### Computed elastic constant C33 and minimum optical phonon frequency in crystals that contain mercury

The following 16 crystals that contain mercury are listed with their elastic constant C33 and minimum optical phonon frequency, as calculated with Stillinger-Weber in the program LAMMPS 22 Jul 2025.

```
crystal             C33 (GPa)  min. optical phonon at Γ (cm⁻¹)
Cd4HgS5 (I-4)          103.95                           100.70
Zn2HgSe2S (I-4m2)      101.50                            74.07
Cd4HgTe5 (I-4)          61.87                            63.84
Hg4Te2SeS (P-42m)       66.59                            53.61
Cd3HgSe2S2 (P3m1)      107.53                            46.40
Zn2HgTe2S (P3m1)        98.28                            43.14
ZnHg5Te6 (P31m)         68.37                            40.14
Zn2Cd3HgS6 (P3m1)      132.36                            38.18
Hg3TeS2 (P3m1)          90.27                            37.25
ZnHg2Te2S (P3m1)        87.10                            36.33
CdHg2Te2S (P3m1)        78.42                            35.33
Zn3Cd2HgSe6 (P3m1)      92.70                            29.42
Zn5HgTe5Se (P3m1)       89.75                            26.38
ZnHg4Se5 (R3m)          82.37                            24.99
Cd4Hg2Te5Se (P3m1)      74.53                            22.96
Hg6Te2SeS3 (P3m1)       86.23                            21.28
```

The elastic constant C33 ranges from 61.87 GPa for Cd4HgTe5 to 132.36 GPa for Zn2Cd3HgS6. No consistent pattern links the elastic constant C33 to the minimum optical phonon frequency in these data. Taking the 10 crystals that contain tellurium as a group, their mean elastic constant C33 is 80.14 GPa. The remaining crystals average 103.40 GPa.